# The electron affinity and band gap of films with (010) faces

Each row of the table is one of 12 films with (010) faces. The electron affinity and band gap are given for each. The calculations used optB86b-vdW and were run in VASP. The structures used here were not relaxed with the same method. They had been relaxed with PBEsol first.

| crystal | crystal structure | film | electron affinity (eV) | band gap (eV) |
|---|---|---|---|---|
| GeSnTe2(010) | Cm | 8.6 Å | 4.15 | 0.45 |
| Ga2Se3(010) | Cc | 17.5 Å | 4.23 | 1.24 |
| Mg2SeS(010) | Pmmn | 16.0 Å | 3.13 | 2.00 |
| BaCSNCl(010) | P2_1/m | 9.1 Å | 1.88 | 3.94 |
| SiGe3(010) | Imm2 | 6.5 Å, H-capped | 3.86 | 0.81 |
| MgZnO2(010) | Pmc2_1 | 11.2 Å | 3.58 | 1.74 |
| Ga3InN4(010) | Cm | 6.5 Å | 4.61 | 1.22 |
| CsPbBr3(010) | Pnma | 9.1 Å | 2.83 | 3.18 |
| Ge2SiN4(010) | P2_1/m | 7.6 Å | 5.16 | 0.93 |
| CsHClF(010) | Ima2 | 10.3 Å | 1.90 | 4.83 |
| Mg2SnS3(010) | Immm | 13.7 Å | 3.40 | 1.08 |
| Ge2TeS(010) | Cm | 11.9 Å | 4.21 | 0.71 |

Which crystal has the largest electron affinity? It is Ge2SiN4(010), at 5.16 eV. The smallest belongs to BaCSNCl(010), at 1.88 eV. A rough rule holds in this set. A larger band gap tends to come with a smaller electron affinity. Treat it as a tendency only. Here is a case that breaks the rule. Ga2Se3(010) has a band gap of 1.24 eV, SiGe3(010) one of 0.81 eV. So the band gap is larger for Ga2Se3(010). Its electron affinity is 4.23 eV, though, and that is larger than 3.86 eV for SiGe3(010). Ga3InN4(010) and GeSnTe2(010) likewise go against the tendency. With 1.22 eV, Ga3InN4(010) has a larger band gap than GeSnTe2(010), which has 0.45 eV. But the electron affinity of Ga3InN4(010) is larger: 4.61 eV, compared with 4.15 eV for GeSnTe2(010).